Calculated minimum direct gap, volume per atom and density of crystals of two elements

This table gives the minimum direct gap, volume per atom and density of 15 crystals of two elements. The values come from optPBE-vdW calculations run in VASP 6.6.1. No calculation was needed for the mean atomic mass. The formula determines it.

| crystal | structure | minimum direct gap (eV) | volume per atom (Å³) | density (g/cm³) | mean atomic mass (u) |
|---|---|---|---|---|---|
| BN | wurtzite | 8.31 | 6.017 | 3.42 | 12.4 |
| MgO | rock salt | 4.73 | 9.560 | 3.50 | 20.2 |
| BP | zinc blende | 3.47 | 11.883 | 2.92 | 20.9 |
| BaO2 | I4/mmm | 2.53 | 17.013 | 5.51 | 56.4 |
| HgF | I4/mmm | 2.26 | 19.812 | 9.20 | 109.8 |
| ZnS | P3m1 | 1.97 | 20.433 | 3.96 | 48.7 |
| ZnS | P6_3mc | 1.99 | 20.444 | 3.96 | 48.7 |
| CO | P2_13 | 5.88 | 21.027 | 1.11 | 14.0 |
| BaO | rock salt | 2.16 | 21.660 | 5.88 | 76.7 |
| SiGe | R-3m | 0.36 | 22.155 | 3.77 | 50.4 |
| AlS | P6_3/mmc | 2.53 | 22.552 | 2.17 | 29.5 |
| SiGe3 | P-4m2 | 0.28 | 23.053 | 4.43 | 61.5 |
| SnS2 | Fd-3m | 1.15 | 24.382 | 4.15 | 60.9 |
| HgS | P3_221 | 1.44 | 26.408 | 7.31 | 116.3 |
| Te2C | P4_2/mnm | 1.55 | 39.059 | 3.79 | 89.1 |

Among these crystals, the density is highest for HgF (9.20 g/cm³). It is lowest for CO (1.11 g/cm³). In most cases, the crystal with the higher density also has the higher mean atomic mass. Some pairs break this pattern. BaO2 and Te2C form an exception. The density of BaO2 is 5.51 g/cm³, against 3.79 g/cm³ for Te2C. The mean atomic mass of BaO2 is 56.4 u, which is lower than the 89.1 u of Te2C. The less dense crystal is Te2C, although its atoms are heavier than those of BaO2. The reason is the volume per atom. It is 39.059 Å³ for Te2C and 17.013 Å³ for BaO2.